Films with (11-20) faces and their electron affinity, ionisation energy and band gap

The table holds 10 films with (11-20) faces. It lists their electron affinity, ionisation energy and band gap. VASP was used to compute these with HSEsol. The geometry of each crystal was first relaxed with PBEsol.

```
crystal,crystal structure,film,electron affinity (eV),ionisation energy (eV),band gap (eV)
SrCdF4(11-20),R-3m,7.9 Å,2.14,8.182,6.042
Al2CO(11-20),P-6m2,6.9 Å,2.63,5.901,3.271
Si5Sn(11-20),P3m1,"4.0 Å, H-capped",2.80,5.541,2.739
ZnHgS2(11-20),P3m1,7.9 Å,4.11,6.588,2.483
AlGaInAs3(11-20),P3m1,4.1 Å,3.47,5.786,2.313
Hg2SeS(11-20),P3m1,6.4 Å,4.28,6.253,1.970
Al2InAsP2(11-20),P3m1,8.0 Å,4.04,5.954,1.919
SnPbSeS(11-20),R3m,4.2 Å,3.25,5.143,1.889
Al2AsP(11-20),R3m,15.8 Å,4.30,5.981,1.681
Al2SbP(11-20),P3m1,6.1 Å,4.46,5.548,1.085
```

Crystals with a larger electron affinity mostly have a smaller band gap. This is a tendency, not a strict rule. An exception: ZnHgS2(11-20) has an electron affinity of 4.11 eV, above the 3.25 eV of SnPbSeS(11-20). Its band gap, 2.483 eV, is larger than the 1.889 eV of SnPbSeS(11-20).